**Computed defect formation energy, maximum gap near the Fermi level and outward shift of the neighbours, point defects in crystals that contain magnesium**

For 12 point defects in crystals that contain magnesium, the defect formation energy, maximum gap near the Fermi level and outward shift of the neighbours below were calculated with PBE in VASP.

```
crystal        crystal structure                                                                       defect  defect formation energy (eV)  max. gap near the Fermi level (eV)  mean outward shift of neighbours (Å)
MgNiO2                      R-3m                                                  O vacancy, cell of 27 atoms                          3.92                                 0.5                                -0.021
Mg4TeSeS2                   Cmmm                                                 Se vacancy, cell of 31 atoms                          3.67                                 0.6                                -0.126
MgZn2CdTe2Se2               Cmm2                                          Mg-on-Zn antisite, cell of 32 atoms                         -0.98                                 1.0                                 0.090
MgZn3O4                    I-42m                            Mg-on-Zn antisite (site 1 of 2), cell of 32 atoms                         -2.43                                 1.4                                -0.022
MgZnO2                       R3m  Zn-on-Mg antisite, +3% biaxial strain in the (0001) plane, cell of 28 atoms                          2.41                                 1.4                                 0.019
MgH2SeO5                    C2/c                                          Se-on-Mg antisite, cell of 36 atoms                          7.53                                 1.6                                 0.296
MgZnSn2O6                     R3                                                 Zn vacancy, cell of 39 atoms                          6.03                                 2.0                                 0.166
Mg4SiSnO8                   P2/m                            Si-on-Mg antisite (6-fold site), cell of 28 atoms                          4.99                                 2.2                                 0.060
MgZnAl4O8                  F-43m                          O vacancy (next to 3 Al and 1 Zn), cell of 27 atoms                          5.59                                 2.5                                -0.090
Mg5Zn2O7                    C2/m                            Zn-on-Mg antisite (site 3 of 3), cell of 28 atoms                          2.89                                 2.6                                 0.030
Mg2SiGeO6                     Cm                    O vacancy (next to 2 Ge, 1 Mg and 1 Si), cell of 29 atoms                          3.87                                 3.2                                -0.052
MgBe3O4                       Cm                            Mg-on-Be antisite (site 3 of 3), cell of 32 atoms                          0.63                                 5.5                                 0.181
```

At 0.296 Å, the outward shift of the neighbours of the Se-on-Mg antisite in MgH2SeO5 is the largest. At -0.126 Å, that of the Se vacancy in Mg4TeSeS2 is the smallest. The maximum gap near the Fermi level gives no clear guide to the outward shift of the neighbours here. Neutral defects only, with energies for exchange of atoms with the pure elements.